# Values of basal-plane Drude plasma energy, volume per atom and Fermi velocity for crystals of two elements

The table lists the basal-plane Drude plasma energy, volume per atom and Fermi velocity of 18 crystals of two elements, calculated with PBEsol in VASP. The mean atomic mass is not a result of the calculations but follows from the formula.

| crystal | structure | basal-plane Drude plasma energy (eV) | volume per atom (Å³) | mean atomic mass (u) | mean Fermi velocity (×10⁵ m/s) |
|---|---|---|---|---|---|
| AuBi | P4/mmm | 8.49 | 22.953 | 203.0 | 11.153 |
| TaAu3 | P4/mmm | 7.21 | 16.985 | 193.0 | 6.727 |
| IrW | P4/mmm | 7.61 | 14.752 | 188.0 | 7.972 |
| AgW3 | R-3m | 5.37 | 15.833 | 164.8 | 4.760 |
| InHg | R-3m | 9.11 | 24.609 | 157.7 | 12.759 |
| CuAu2 | I4/mmm | 8.41 | 15.142 | 152.5 | 10.322 |
| MgPb | NiAs type | 6.94 | 27.462 | 115.8 | 8.315 |
| Ni2Pt | CdI2 type | 7.06 | 12.277 | 104.2 | 2.821 |
| LiIr | WC type | 8.70 | 13.143 | 99.6 | 4.380 |
| Cu3Pt | I4/mmm | 6.23 | 12.371 | 96.4 | 7.241 |
| Nb2Ge | CdI2 type | 5.37 | 17.781 | 86.1 | 5.008 |
| AlRh3 | P-6m2 | 5.85 | 13.583 | 83.9 | 2.977 |
| HfAl2 | I4/mmm | 5.71 | 17.512 | 77.5 | 5.713 |
| Ni3Sn | I4/mmm | 4.37 | 12.445 | 73.7 | 4.036 |
| Nb2Si | CdI2 type | 5.76 | 17.209 | 71.3 | 5.727 |
| AlRh | NiAs type | 5.94 | 13.779 | 64.9 | 5.098 |
| ZnCu | R-3m | 9.73 | 12.423 | 64.5 | 11.602 |
| Ti2S | CdI2 type | 2.03 | 15.684 | 42.6 | 2.212 |

On the whole, the basal-plane Drude plasma energy rises with the Fermi velocity, though not in every case. The tendency does not hold for Cu3Pt and LiIr: the Fermi velocity of Cu3Pt is higher (7.241 ×10⁵ m/s against 4.380 ×10⁵ m/s), but its basal-plane Drude plasma energy, 6.23 eV, is lower than that of LiIr, 8.70 eV. Also contrary to the tendency, HfAl2 has a higher Fermi velocity than Ni2Pt, 5.713 ×10⁵ m/s compared with 2.821 ×10⁵ m/s, while its basal-plane Drude plasma energy, at 5.71 eV, is lower than the 7.06 eV found for Ni2Pt. The basal-plane Drude plasma energy of ZnCu, 9.73 eV, is the highest in the table, and that of Ti2S, 2.03 eV, is the lowest.